We ran PBE calculations in the unnamed code on 14 crystals of space group P6_3/mmc, and what you see in the table are the resulting volume per atom and density.

```
crystal,volume per atom (Å³),density (g/cm³)
NbC3,10.6,5.06
W2S,15.0,14.72
Nb2SiO2,15.1,5.39
Si2S,16.3,3.00
FePt,16.9,12.30
ZrV3,17.2,5.88
Ta3Ga,17.6,14.48
As3P,18.2,5.85
SrSi3,21.5,3.33
NaZr3,23.7,5.19
Sb3S,25.2,6.55
BaTl3B,30.0,8.42
Ca3TlRh,30.3,4.69
BeBi3,30.6,8.63
```

The density spans from 3.00 g/cm³ for Si2S up to 14.72 g/cm³ for W2S. If you try to match volume per atom against density, nothing systematic comes out here. It helps to write down the relation: density equals mean atomic mass over volume per atom. If we use u for mass and Å³ for volume, a factor of 1.6605 converts the result to g/cm³.